### Computed formation energy and density for crystals that contain tantalum

For 18 crystals that contain tantalum we calculated the formation energy and density with SevenNet-l3i5, using SevenNet. The results are collected in the table below.

```
crystal,structure,formation energy (eV/atom),density (g/cm³)
Ta2W3,R-3m,-0.154,18.13
TaWN2,P-3m1,-0.501,15.38
HfTa5N6,P-62m,-1.247,13.68
Ta2Ni,antifluorite,0.162,13.60
Ta6Fe7,R-3m,-0.250,13.43
TiTaWMo,Cmm2,-0.098,12.77
TaPd3Rh5,Imm2,-0.245,12.44
Ta2Cl,C2/m,-0.078,11.92
TaCoIrSi2,Cmme,-0.522,11.70
TaNbC2,R-3m,-0.582,10.90
TiTaFe2,Heusler,-0.344,10.31
TaNbVC3,I4mm,-0.514,9.30
Ba3Hf2TaO9,P4/mmm,-3.209,8.29
TaV2C3,P-6m2,-0.303,7.52
Ta3CuO8,Pmmn,-2.433,7.41
BaSrTaInO6,F-43m,-2.655,7.08
K2TaNbO6,Pmm2,-2.555,5.56
TaAlSi2O8,I-4m2,-2.703,5.43
```

A higher formation energy is, on the whole, accompanied by a higher density. This tendency is not without exceptions. Ta2Cl has a higher formation energy than TaWN2 (−0.078 eV/atom against −0.501 eV/atom), yet its density is lower (11.92 g/cm³ against 15.38 g/cm³). A further exception is TaV2C3: its formation energy of −0.303 eV/atom is higher than that of HfTa5N6 (−1.247 eV/atom), yet its density, 7.52 g/cm³, is lower than the 13.68 g/cm³ found for HfTa5N6. At 18.13 g/cm³, the density of Ta2W3 is the highest in the set. The lowest value, 5.43 g/cm³, belongs to TaAlSi2O8.

Calculations of this kind do not show whether all of these crystals can be made, and some of them exist only on paper.